Calculated values (RPBE, GPAW) of the effective electron mass and minimum direct gap are listed for 19 crystals that contain gallium. The crystal structures were relaxed beforehand with PBE. The mean atomic mass is not a calculated result. It follows from the formula.

| crystal | structure | electron mass (mₑ) | mean atomic mass (u) | minimum direct gap (eV) |
|---|---|---|---|---|
| Sc2GaN3 | Immm | 0.39 | 34 | 1.80 |
| GaPO4 | P3_121 | 0.53 | 27 | 4.71 |
| Al3GaS6 | R3 | 0.71 | 34 | 2.17 |
| AlGaInP3 | Cm | 0.13 | 51 | 1.61 |
| GaInN2 | Cm | 0.06 | 53 | 0.42 |
| Ga5AsP4 | Imm2 | 0.09 | 55 | 1.39 |
| Ga3In4BN8 | Pm | 0.08 | 49 | 0.36 |
| Al3Ga5N8 | Cm | 0.22 | 34 | 2.66 |
| YAl2GaN4 | Cmmm | 0.21 | 34 | 2.07 |
| Al2GaAsP2 | Cm | 0.28 | 43 | 1.68 |
| AlGa3O6 | Cm | 0.27 | 33 | 2.59 |
| Ga2In4AsP5 | Pm | 0.05 | 69 | 0.46 |
| Ga3As2P | P3m1 | 0.05 | 65 | 0.68 |
| Ga3InO6 | Cm | 0.19 | 42 | 1.44 |
| Be2GaN2Cl | P-6m2 | 0.61 | 25 | 1.03 |
| Li2Ga2SiGe3O12 | P1 | 0.38 | 30 | 3.30 |
| LiGaS2 | R3m | 0.22 | 35 | 0.82 |
| Sc3Al3Ga2N8 | P3m1 | 0.29 | 29 | 2.67 |
| GaCuPCl | R3m | 0.18 | 50 | 1.47 |

The mean atomic mass tends to be lower where the effective electron mass is larger. An exception: the effective electron mass of Al3GaS6 is larger than that of Sc3Al3Ga2N8 (0.71 mₑ against 0.29 mₑ), but its mean atomic mass is higher (34 u against 29 u).